# Comparison of crystals of space group P3m1 by calculated volume per atom, formation energy and density

The table reports volume per atom, formation energy and density for 11 crystals of space group P3m1. These values were not measured but calculated, with PET-OMAD-S in UPET.

\begin{tabular}{lrrr}
\hline
crystal & volume per atom (Å³) & formation energy (eV/atom) & density (g/cm³) \\
\hline
YSc2Al3N6 & 10.21 & -1.56 & 4.658 \\
Y2AlGaN4 & 14.27 & -1.16 & 4.809 \\
Zn3Se2S & 21.28 & -0.72 & 5.021 \\
SrAlGeH & 18.72 & -0.54 & 4.174 \\
CaZn2BiAs & 23.44 & -0.42 & 6.444 \\
Ga3PN2 & 13.91 & -0.32 & 5.333 \\
W5MoN6 & 11.51 & -0.26 & 13.219 \\
AlIn3As3P & 26.14 & -0.24 & 4.981 \\
Cu3Au3Sn5Bi & 20.78 & -0.11 & 10.547 \\
Si3Sn5 & 28.62 & 0.15 & 4.915 \\
Al2CuGeC & 14.50 & 0.26 & 4.629 \\
\hline
\end{tabular}

For the crystals considered here, formation energy and density vary largely independently of each other. The highest density in the table is found for W5MoN6 (13.219 g/cm³), and the lowest density for SrAlGeH (4.174 g/cm³).